## Calculated minimum direct gap, ionisation energy and electron affinity for films that contain cadmium

For 11 films that contain cadmium, the minimum direct gap, ionisation energy and electron affinity were calculated with HSE06, using VASP 6.6.1. The results are collected in the table that follows. All structures entered the calculations already relaxed, the relaxation having been done with PBE.

```json
[
  {"crystal": "KCdCl3(010)", "crystal structure": "Pnma", "film": "6.1 Å", "minimum direct gap (eV)": 4.94, "ionisation energy (eV)": 8.139, "electron affinity (eV)": 3.205},
  {"crystal": "Cs2CdCl4(100)", "crystal structure": "I4/mmm", "film": "5.4 Å", "minimum direct gap (eV)": 5.26, "ionisation energy (eV)": 6.977, "electron affinity (eV)": 2.143},
  {"crystal": "Zn2CdS3(100)", "crystal structure": "I-4m2", "film": "7.9 Å", "minimum direct gap (eV)": 3.04, "ionisation energy (eV)": 6.630, "electron affinity (eV)": 3.593},
  {"crystal": "CdS(110)", "crystal structure": "zinc blende", "film": "16.7 Å", "minimum direct gap (eV)": 2.36, "ionisation energy (eV)": 6.628, "electron affinity (eV)": 4.270},
  {"crystal": "ZnCdSeS(11-20)", "crystal structure": "P3m1", "film": "8.2 Å", "minimum direct gap (eV)": 2.78, "ionisation energy (eV)": 6.493, "electron affinity (eV)": 3.712},
  {"crystal": "CdZnS2(10-10)", "crystal structure": "P6_3mc", "film": "3.5 Å", "minimum direct gap (eV)": 3.14, "ionisation energy (eV)": 6.423, "electron affinity (eV)": 3.287},
  {"crystal": "HgCdSe2(11-20)", "crystal structure": "P3m1", "film": "6.6 Å", "minimum direct gap (eV)": 2.13, "ionisation energy (eV)": 6.257, "electron affinity (eV)": 4.138},
  {"crystal": "ZnCdHgSe3(11-20)", "crystal structure": "P3m1", "film": "6.4 Å", "minimum direct gap (eV)": 2.07, "ionisation energy (eV)": 6.152, "electron affinity (eV)": 4.081},
  {"crystal": "Zn4CdTe2S3(11-20)", "crystal structure": "R3m", "film": "8.3 Å", "minimum direct gap (eV)": 2.57, "ionisation energy (eV)": 6.064, "electron affinity (eV)": 3.500},
  {"crystal": "Mg4CdO5(010)", "crystal structure": "Immm", "film": "8.8 Å", "minimum direct gap (eV)": 3.51, "ionisation energy (eV)": 6.005, "electron affinity (eV)": 2.507},
  {"crystal": "MgCd4TeS4(100)", "crystal structure": "I-4m2", "film": "8.6 Å", "minimum direct gap (eV)": 1.95, "ionisation energy (eV)": 5.768, "electron affinity (eV)": 3.815}
]
```

The spread in electron affinity is bounded by Cs2CdCl4(100), at 2.143 eV, and CdS(110), at 4.270 eV. Broadly speaking, minimum direct gap and electron affinity move in opposite directions in this table.

One departure from the rule concerns CdS(110) and MgCd4TeS4(100). Although CdS(110) has the larger minimum direct gap (2.36 eV, compared with 1.95 eV), its electron affinity of 4.270 eV is larger than the 3.815 eV of MgCd4TeS4(100). A mean electron affinity of 3.977 eV is found for the 3 entries that contain selenium, compared with 3.290 eV for the rest.